The formation energy and volume per atom given here for 7 crystals of space group Imm2 that contain germanium were obtained by calculation, with PET-MAD-S 1.6 as the method and UPET as the code. While the other values are calculated, the mean atomic mass is simply obtained from the chemical formula.

| crystal | formation energy (eV/atom) | mean atomic mass (u) | volume per atom (Å³) |
|---|---|---|---|
| GeSb2Te2Se2 | -0.08 | 104.18 | 30.2 |
| GeSn | 0.05 | 95.67 | 29.1 |
| GeAs2Te2S2 | 0.06 | 77.40 | 25.3 |
| Si2Ge3Sn | 0.04 | 65.46 | 23.6 |
| TaWMo2Si4Ge4 | -0.18 | 79.96 | 14.4 |
| Si3Ge3N8 | -0.58 | 29.59 | 9.0 |
| SiGeC14 | 0.55 | 16.80 | 7.0 |

Of the crystals in the table, GeSb2Te2Se2 has the largest volume per atom, at 30.2 Å³, and SiGeC14 the smallest volume per atom, at 7.0 Å³. Comparing the columns shows that a higher mean atomic mass mostly accompanies a larger volume per atom, even if the pattern has exceptions. Not every pair fits the tendency. The volume per atom of GeAs2Te2S2 (25.3 Å³) is larger than that of TaWMo2Si4Ge4 (14.4 Å³), but the mean atomic mass of GeAs2Te2S2, 77.40 u, is lower than the 79.96 u found for TaWMo2Si4Ge4. If the crystals that contain silicon are taken separately, their 4 values of volume per atom average 13.5 Å³, whereas the others average 28.2 Å³.